# Elastic constant C44, static permittivity, birefringence and elastic constant C11 in crystals that contain iodine, computed values

Calculated values only: elastic constant C44, static permittivity, birefringence and elastic constant C11 of 11 crystals that contain iodine, obtained with VASP 6.6.1 at the PBE level.

| crystal | structure | C44 (GPa) | static relative permittivity | birefringence, extraordinary less ordinary index | C11 (GPa) |
|---|---|---|---|---|---|
| CsI | CsCl type | 4.0 | 9.3 | 0.00 | 21.17 |
| CsKI2 | P-3m1 | 6.0 | 6.1 | 0.02 | 13.09 |
| Mg2PI | P3m1 | 7.4 | 13.6 | -0.06 | 90.44 |
| RbNaHI | P4mm | 0.2 | 8.3 | -0.05 | 23.49 |
| BaI2 | fluorite | 4.4 | 9.4 | 0.00 | 36.72 |
| Na3LiI4 | P-43m | 3.5 | 4.6 | 0.00 | 13.34 |
| Na3ICl2 | P-3m1 | 13.2 | 7.4 | -0.03 | 35.71 |
| AgIO3 | P6_3 | 0.3 | 8.8 | -0.25 | 26.52 |
| AgI | zinc blende | 9.5 | 7.4 | 0.00 | 31.10 |
| Cs2IBr | P4/mmm | 3.7 | 9.6 | 0.01 | 23.90 |
| CsKICl | R3m | 8.2 | 6.3 | 0.00 | 17.04 |

Broadly, where the static permittivity is higher, the elastic constant C11 is higher too. Not every pair fits. CsI has 9.3 for the static permittivity and Na3ICl2 has 7.4, but the elastic constant C11 of CsI (21.17 GPa) is lower than that of Na3ICl2 (35.71 GPa).